Table of effective electron mass and formation energy for crystals that contain oxygen

Values of effective electron mass and formation energy for 8 crystals that contain oxygen. They were calculated in VASP with N12. The column for mean atomic mass is not computed. It is taken from the chemical formula.

| crystal | structure | electron mass (mₑ) | mean atomic mass (u) | formation energy (eV/atom) |
|---|---|---|---|---|
| MgTiO3 | R3c | 2.07 | 24.0 | -2.891 |
| BaPdO3 | P6_3/mmc | 1.09 | 58.3 | -1.386 |
| Rb2KTaNb2O9 | P3m1 | 0.89 | 48.1 | -2.485 |
| Ca3Nb2O8 | C2/m | 0.76 | 33.4 | -2.851 |
| LuAuO2 | P6_3/mmc | 0.64 | 101.0 | -2.168 |
| MgSiO3 | R3c | 0.49 | 20.1 | -2.665 |
| BaZn3O4 | Cmmm | 0.33 | 49.7 | -1.507 |
| BaSiO3 | cubic perovskite | 0.28 | 42.7 | -2.537 |

The highest formation energy is that of BaPdO3, at -1.386 eV/atom. The lowest formation energy is that of MgTiO3, at -2.891 eV/atom. A higher formation energy mostly goes with a higher mean atomic mass in this table. An example that breaks the trend is BaPdO3, whose formation energy of -1.386 eV/atom is higher than the -2.168 eV/atom of LuAuO2, but whose mean atomic mass of 58.3 u is lower than the 101.0 u of LuAuO2. Crystals that contain barium number 3. On average their formation energy is -1.810 eV/atom. For the remaining crystals it is -2.612 eV/atom.